Each row of the table below is one of 15 films with (100) faces that contain silicon. The columns give the density of states near the Fermi level and work function, which we calculated with LDA in SIESTA 5.4.2. As a first step, done beforehand, the crystal structures had been relaxed with PBEsol.

\begin{tabular}{lrrrr}
\hline
crystal & crystal structure & film & DOS within 0.2 eV of the Fermi level (states/eV per atom) & work function (eV) \\
\hline
ZrTaIr2Si2(100) & Pmn2\_1 & 7.7 Å & 0.68 & 4.5 \\
Ni4SiGe(100) & Pmn2\_1 & 5.6 Å & 0.67 & 5.0 \\
TiPtSi2(100) & Pmn2\_1 & 6.0 Å & 0.63 & 4.7 \\
HfTiSi2Ge2(100) & C2 & 4.3 Å & 0.61 & 4.4 \\
TaSiAs(100) & P4/nmm & 3.5 Å & 0.50 & 5.0 \\
WMoSi4(100) & Cmmm & 9.0 Å & 0.45 & 4.4 \\
NbWSi4(100) & C2/m & 16.0 Å & 0.44 & 4.3 \\
TiNbSi4(100) & Pmma & 5.4 Å & 0.44 & 4.6 \\
CoNiSi2(100) & Pmn2\_1 & 9.4 Å & 0.42 & 4.8 \\
NiPdSiGe(100) & Pmn2\_1 & 5.2 Å & 0.42 & 4.6 \\
Pt2SiGe(100) & Pmn2\_1 & 7.3 Å & 0.40 & 4.9 \\
NiPdSi2(100) & Pmn2\_1 & 10.2 Å & 0.38 & 4.8 \\
ZrNiSi2(100) & Pmn2\_1 & 7.7 Å & 0.34 & 4.1 \\
W2MoSi6(100) & C2/m & 11.8 Å & 0.33 & 4.9 \\
CoNi2IrSi8(100) & – & 8 Å, Ir at the surface & 0.33 & 5.1 \\
\hline
\end{tabular}

Sorting the crystals by work function did not put the density of states near the Fermi level in any clear order. We split the table into two groups. The 3 crystals that contain titanium had a mean density of states near the Fermi level of 0.56 states/eV per atom, and the rest had a mean of 0.45 states/eV per atom.